The following values of ionisation energy, minimum direct gap and electron affinity were obtained by calculation for 8 films with (001) faces. All calculations used RPBE as implemented in GPAW. The structures used were those relaxed previously with PBE, a separate method.

```
crystal        crystal structure                    film  ionisation energy (eV)  minimum direct gap (eV)  electron affinity (eV)
SiGeN2O(001)                P2_1                   9.7 Å                   6.324                    2.832                    3.74
HfTiO4(001)                 P2/c                  10.2 Å                   5.913                    2.271                    3.64
Hf3W2O10(001)                  –   8 Å, W at the surface                   3.802                    0.507                    3.36
ZrSiO4(001)               I4_1/a                   5.3 Å                   7.218                    3.885                    3.34
MgTi2O5(001)                Cmcm                   5.1 Å                   5.892                    3.018                    3.23
PbF2(001)                   Pnma                  15.7 Å                   6.320                    4.571                    1.93
HfO2(001)                      –  8 Å, Hf at the surface                   5.055                    3.193                    1.91
Li2CO3(001)                 C2/c                  11.5 Å                   5.888                    5.026                    1.00
```

Among these crystals the electron affinity is largest for SiGeN2O(001) (3.74 eV) and smallest for Li2CO3(001) (1.00 eV). The data indicate that a smaller electron affinity is usually found alongside a larger minimum direct gap. One departure from this concerns SiGeN2O(001) and Hf3W2O10(001). Although the minimum direct gap of SiGeN2O(001) is larger, at 2.832 eV against 0.507 eV, its electron affinity is larger, at 3.74 eV against 3.36 eV.